Crystals that contain oxygen: calculated minimum direct gaps

We calculate the minimum direct gaps of 17 crystals that contain oxygen with TPSS in VASP, and the table below gives the results. A relaxation with PBE provides the crystal structures for these calculations. The formula alone gives the mean atomic mass, so this column is not a calculated result.

\begin{tabular}{lrrr}
\hline
crystal & structure & minimum direct gap (eV) & mean atomic mass (u) \\
\hline
Ba2TaBiO6 & C2/m & 2.66 & 76.1 \\
Ba2TaBiO6 & Pmm2 & 2.41 & 76.1 \\
TiSnPb2O6 & Pmm2 & 2.00 & 67.7 \\
HfTa2ZnO8 & P2 & 3.95 & 61.1 \\
Ba2HfTiO6 & P4/mmm & 2.07 & 59.7 \\
ScAlBi2O6 & R3 & 3.64 & 58.6 \\
Sr2HfSnO6 & P4/m & 3.86 & 56.8 \\
HfTiSn2O6 & Pmm2 & 1.64 & 56.0 \\
Zr3Hf2O10 & I4/mmm & 3.61 & 52.7 \\
W3MoO12 & P4 & 0.42 & 52.5 \\
HfTiO4 & Pmma & 3.83 & 48.4 \\
Ti2AgSbO6 & R3 & 2.63 & 42.1 \\
ZrHfTi2O8 & C2/m & 2.21 & 41.1 \\
ZrGeO4 & P2\_1/m & 4.05 & 38.0 \\
GeO2 & rutile & 1.34 & 34.9 \\
Al2GaInO6 & R3 & 3.22 & 33.5 \\
ZrSiO4 & F-43m & 5.28 & 30.6 \\
\hline
\end{tabular}

In this table, mean atomic mass and minimum direct gap show no clear relation.

Whether all of these crystals can be made lies outside what such calculations show, and some are known only on paper.